Crystals that contain gallium, calculated mean nearest-neighbour distance and band gap

For 9 crystals that contain gallium, the mean nearest-neighbour distance and band gap were calculated with r2SCAN, using VASP. The values are given in the table below.

| crystal | structure | mean nearest-neighbour distance (Å) | band gap (eV) |
|---|---|---|---|
| Zr6GaTe2 | P-62m | 2.8657 | 0.0 |
| Ga3SbS4 | I4/mmm | 2.6632 | 0.0 |
| GaBi | rock salt | 2.9665 | 0.0 |
| SrGa4 | I4/mmm | 2.7329 | 0.0 |
| Ga2In2Te3Se | Fmm2 | 2.8572 | 0.5 |
| GaIn3AsP3 | Amm2 | 2.4718 | 0.8 |
| GaIn3P4 | P-43m | 2.4524 | 1.2 |
| GaAlN2 | P4/mmm | 2.0671 | 1.7 |
| SrHfGa2O6 | R32 | 2.0050 | 4.0 |

A larger mean nearest-neighbour distance tends to go with a smaller band gap in this table. An exception is found in Ga2In2Te3Se and Ga3SbS4: Ga2In2Te3Se has the larger mean nearest-neighbour distance of the two (2.8572 Å against 2.6632 Å), yet its band gap is larger than that of Ga3SbS4 (0.5 eV against 0.0 eV). The largest mean nearest-neighbour distance in the table is found for GaBi (2.9665 Å), the smallest for SrHfGa2O6 (2.0050 Å).